SevenNet-0 calculations in SevenNet gave the lattice parameter a and density listed here for 14 crystals of space group P2_13. Unlike the other columns, the mean atomic mass is fixed by the formula.

```
crystal,mean atomic mass (u),a (Å),density (g/cm³)
MnSi,41.51,4.526,5.949
FeSi,41.97,4.448,6.335
AlNi,42.84,4.616,5.787
AlCo,42.96,4.594,5.887
CoSi,43.51,4.434,6.631
ZrSeO,62.06,5.903,6.014
CrGe,62.31,4.775,7.602
RuSi,64.58,4.698,8.276
CoGe,65.78,4.652,8.683
HfSO,75.52,5.697,8.136
MoGe,84.29,5.004,8.939
OsSi,109.16,4.794,13.162
IrSi,110.15,4.785,13.356
AlPt,111.03,4.917,12.408
```

In most pairs of crystals, the one with the larger lattice parameter a also has the higher mean atomic mass. ZrSeO goes against this: its lattice parameter a is larger than that of IrSi (5.903 Å against 4.785 Å), yet its mean atomic mass is lower (62.06 u against 110.15 u). The lattice parameter a is largest for ZrSeO, at 5.903 Å, and smallest for CoSi, at 4.434 Å. Similar in lattice parameter a, at 4.775 Å and 4.794 Å, CrGe and OsSi differ clearly in mean atomic mass, at 62.31 u and 109.16 u. The 6 crystals that contain silicon have a mean lattice parameter a of 4.614 Å, the others one of 5.020 Å.